### Values of mean nearest-neighbour distance and maximum zone-centre phonon frequency without LO shift in crystals that contain niobium

The table covers 17 crystals that contain niobium. Their mean nearest-neighbour distance and maximum zone-centre phonon frequency without LO shift were obtained from calculations with PET-OMat-S in UPET.

```
crystal            mean nearest-neighbour distance (Å)  max. phonon at Γ, no LO shift (cm⁻¹)
NbCo2Ir (Heusler)                                2.598                                145.78
HfNb5 (P2/m)                                     2.839                                172.96
HfNb3 (P4/mmm)                                   2.886                                184.84
TaNb2Ru9 (Cmmm)                                  2.755                                196.10
Ta3Nb3Sb2 (Pmm2)                                 2.729                                223.91
Ta2NbMo3 (P4/mmm)                                2.798                                242.89
NbMo2Ge6 (C222)                                  2.647                                260.50
NbWMo2 (Imm2)                                    2.756                                267.77
ZrHf2NbSi4 (Pmmm)                                2.679                                359.19
Hf5NbN6 (P2/m)                                   2.239                                528.23
Zr2TiNbN2 (Amm2)                                 2.164                                542.70
Ti2Nb3N5 (I4/mmm)                                2.154                                557.14
Nb6P5C (P2/m)                                    2.401                                606.48
NbCrSiC (R3m)                                    2.193                                640.43
TiNbC2 (P-6m2)                                   2.246                                653.55
NbWCN (Pmm2)                                     2.214                                663.42
Nb3Si5Ge4C4 (Pm)                                 2.144                                877.77
```

Where the maximum zone-centre phonon frequency without LO shift is higher, the mean nearest-neighbour distance is usually smaller. The trend does not hold for Ta2NbMo3 compared with NbCo2Ir. With a maximum zone-centre phonon frequency without LO shift of 242.89 cm⁻¹ against 145.78 cm⁻¹, Ta2NbMo3 still has the larger mean nearest-neighbour distance, 2.798 Å against 2.598 Å.

TiNbC2 and Zr2TiNbN2 also depart from the trend. The maximum zone-centre phonon frequency without LO shift of TiNbC2 is higher, 653.55 cm⁻¹ compared with 542.70 cm⁻¹, but its mean nearest-neighbour distance of 2.246 Å is larger than the 2.164 Å of Zr2TiNbN2. Of all entries, the mean nearest-neighbour distance is largest for HfNb3, at 2.886 Å, and smallest for Nb3Si5Ge4C4, at 2.144 Å.